Calculated density and lattice parameter a for crystals with the cubic perovskite structure

I ran revPBE calculations in VASP for 8 crystals with the cubic perovskite structure and collected their density and lattice parameter a in the table below. Mean atomic mass is taken from the formula and is not an output of the runs.

| crystal | density (g/cm³) | mean atomic mass (u) | a (Å) |
|---|---|---|---|
| KFeF3 | 3.4 | 30.4 | 4.222 |
| SrVO3 | 5.3 | 37.3 | 3.895 |
| GdVH3 | 6.9 | 42.2 | 3.699 |
| CsCaF3 | 3.8 | 46.0 | 4.663 |
| KTaO3 | 6.7 | 53.6 | 4.051 |
| BaZrO3 | 5.9 | 55.3 | 4.260 |
| CsPbCl3 | 3.7 | 89.3 | 5.830 |
| CsSnI3 | 4.0 | 126.5 | 6.388 |

I get the largest lattice parameter a for CsSnI3, at 6.388 Å, and the smallest lattice parameter a for GdVH3, at 3.699 Å. As a rule in this table, a higher mean atomic mass goes together with a larger lattice parameter a. GdVH3 and KFeF3 go against this. GdVH3 has the higher mean atomic mass of the two, 42.2 u compared with 30.4 u, but its lattice parameter a, 3.699 Å, is smaller than the 4.222 Å of KFeF3. Averaged over the 3 crystals that contain caesium, the lattice parameter a is 5.627 Å. For the rest it is 4.025 Å.